### Mean nearest-neighbour distance, density and formation energy of crystals of space group R3m, calculated values

I computed the mean nearest-neighbour distance, density and formation energy for 12 crystals of space group R3m with MACE-MPA-0+D3(BJ), using MACE, and collect the results in the following table. Unlike the other columns, the mean atomic mass comes from the formula and not from any calculation.

| crystal | mean nearest-neighbour distance (Å) | density (g/cm³) | mean atomic mass (u) | formation energy (eV/atom) |
|---|---|---|---|---|
| Hg2PbI6 | 3.097 | 6.80 | 152.20 | −0.69 |
| BiSbTe3 | 3.065 | 7.24 | 142.71 | −0.20 |
| Bi2Sb2Te5Se | 3.041 | 7.19 | 137.85 | −0.23 |
| Cd2PbI6 | 3.081 | 5.94 | 132.60 | −0.92 |
| Hg2Pb3SeS4 | 2.877 | 8.37 | 123.00 | −0.41 |
| Zn2PbI6 | 2.973 | 6.01 | 122.15 | −0.83 |
| InSbTe2Se | 2.925 | 6.53 | 114.15 | −0.28 |
| ScSb3Te2Se4 | 2.847 | 5.98 | 98.13 | −0.59 |
| GaSbTeSe2 | 2.740 | 6.28 | 95.41 | −0.31 |
| In4CdAs4Se | 2.637 | 5.48 | 95.03 | −0.25 |
| ZnCdSe2 | 2.507 | 5.42 | 83.93 | −0.61 |
| Al3GaSbAs3 | 2.482 | 4.29 | 62.15 | −0.30 |

In most cases, the crystal with the higher mean atomic mass also has the larger mean nearest-neighbour distance. One counterexample is BiSbTe3 compared with Cd2PbI6. Its mean atomic mass is higher (142.71 u versus 132.60 u), while its mean nearest-neighbour distance is smaller (3.065 Å versus 3.081 Å). The mean nearest-neighbour distance is largest for Hg2PbI6, with 3.097 Å, and smallest for Al3GaSbAs3, with 2.482 Å.

I cannot tell from these calculations whether every crystal here can actually be made. Some of them are known only on paper.